### Crystals of three elements and their computed density and volume per atom

The density and volume per atom shown in the table for 12 crystals of three elements are not measured but computed, using r2SCAN as implemented in the unnamed code.

| crystal | structure | density (g/cm³) | volume per atom (Å³) |
|---|---|---|---|
| Ti4CN3 | I4/mmm | 5.3 | 9.636 |
| Li2PdO2 | Immm | 4.9 | 10.303 |
| YAl3O6 | Cm | 4.0 | 11.026 |
| ZrWN2 | P3m1 | 11.4 | 11.078 |
| Sc3GaO6 | R-3 | 4.3 | 11.634 |
| NbSbO4 | Pnna | 5.6 | 13.815 |
| LiSc2Rh | Heusler | 4.7 | 17.516 |
| Mg3SeS2 | Cmcm | 3.2 | 18.639 |
| Li2BrCl | R-3m | 2.9 | 18.643 |
| Cd4Bi2O | I4/mmm | 8.8 | 23.846 |
| AuTe2I | Pmma | 7.5 | 31.964 |
| Cs2WBr6 | Fm-3m | 4.9 | 34.709 |

Comparing the volume per atom with the density across the table, we find no consistent pattern connecting them. Density follows directly from two quantities: the mean atomic mass and the volume per atom. Dividing the first, in u, by the second, in Å³, and multiplying by 1.6605 yields the density in g/cm³. Although YAl3O6 and ZrWN2 hardly differ in volume per atom (11.026 Å³ and 11.078 Å³), they are clearly apart in density, the values being 4.0 g/cm³ for YAl3O6 and 11.4 g/cm³ for ZrWN2. The density ranges from 2.9 g/cm³ for Li2BrCl up to 11.4 g/cm³ for ZrWN2, so these two crystals mark the lowest and the highest density in the table.